The table lists the minimum optical phonon frequency, lattice parameter a and elastic constant C44 of 8 crystals of space group I-42m, calculated with PET-MAD-S 1.6+D3(BJ) in UPET 0.3.1.

| crystal | min. optical phonon at Γ (cm⁻¹) | a (Å) | C44 (GPa) |
|---|---|---|---|
| CdAg2SnTe4 | 25.60 | 6.40 | 15.3 |
| Li2AgPSe4 | 38.62 | 5.83 | 14.8 |
| GaCd2AgS4 | 40.64 | 5.82 | 23.8 |
| Cu2HgSiS4 | 42.58 | 5.44 | 36.6 |
| CdCu2SiSe4 | 42.99 | 5.71 | 33.8 |
| AlCd2AgS4 | 43.66 | 5.80 | 25.2 |
| Li2GaInS4 | 91.94 | 5.41 | 26.6 |
| Al2GaBN4 | 272.20 | 4.22 | 208.8 |

The lattice parameter a ranges from 4.22 Å for Al2GaBN4 to 6.40 Å for CdAg2SnTe4. The data show a tendency for the minimum optical phonon frequency to be lower in crystals whose lattice parameter a is larger. AlCd2AgS4 and Cu2HgSiS4 depart from this tendency. AlCd2AgS4 has the larger lattice parameter a (5.80 Å against 5.44 Å), yet its minimum optical phonon frequency (43.66 cm⁻¹) is higher than that of Cu2HgSiS4 (42.58 cm⁻¹). For the 4 crystals that contain silver, the lattice parameter a averages 5.96 Å. The other crystals average 5.20 Å.

Not all of these crystals are necessarily accessible. Calculations of this kind do not decide the question, and some crystals exist only on paper.